Listed below are the density and volume per atom of 12 crystals of two elements, as calculated with PBE in VASP 6.6.1. The column for mean atomic mass comes straight from the formula of each crystal, not from the calculations.

| crystal | structure | density (g/cm³) | volume per atom (Å³) | mean atomic mass (u) |
|---|---|---|---|---|
| TiB5 | F-43m | 3.8 | 7.5 | 17.0 |
| CaH5 | Imm2 | 1.3 | 9.3 | 7.5 |
| Si3B2 | P6/mmm | 2.8 | 12.5 | 21.2 |
| ReF | WC type | 13.6 | 12.5 | 102.6 |
| Al2Co | I4_1/amd | 4.1 | 15.4 | 37.6 |
| Ta3I | Cu3Au type | 14.3 | 19.4 | 167.4 |
| NbAs | P3m1 | 6.8 | 20.4 | 83.9 |
| Si3Sn4 | C2 | 5.2 | 25.7 | 79.9 |
| Na2Hg | P6_3/mmc | 4.8 | 28.6 | 82.2 |
| PbS | P6_3/mmc | 6.0 | 33.0 | 119.6 |
| CsAs | WC type | 4.9 | 35.4 | 103.9 |
| BaNd | rock salt | 5.0 | 47.2 | 140.8 |

A higher mean atomic mass usually goes with a higher density in this table, with some exceptions. For BaNd and ReF the tendency is reversed: mean atomic mass 140.8 u against 102.6 u, density 5.0 g/cm³ against 13.6 g/cm³, so BaNd has the higher mean atomic mass but the lower density.

For BaNd, the heavier atoms are outweighed by a larger volume per atom: 47.2 Å³ against 12.5 Å³ for ReF. This is why BaNd is the less dense of the two. With mean atomic mass values of 102.6 u and 103.9 u, ReF and CsAs are almost alike in this respect. Their density, however, differs clearly, at 13.6 g/cm³ and 4.9 g/cm³.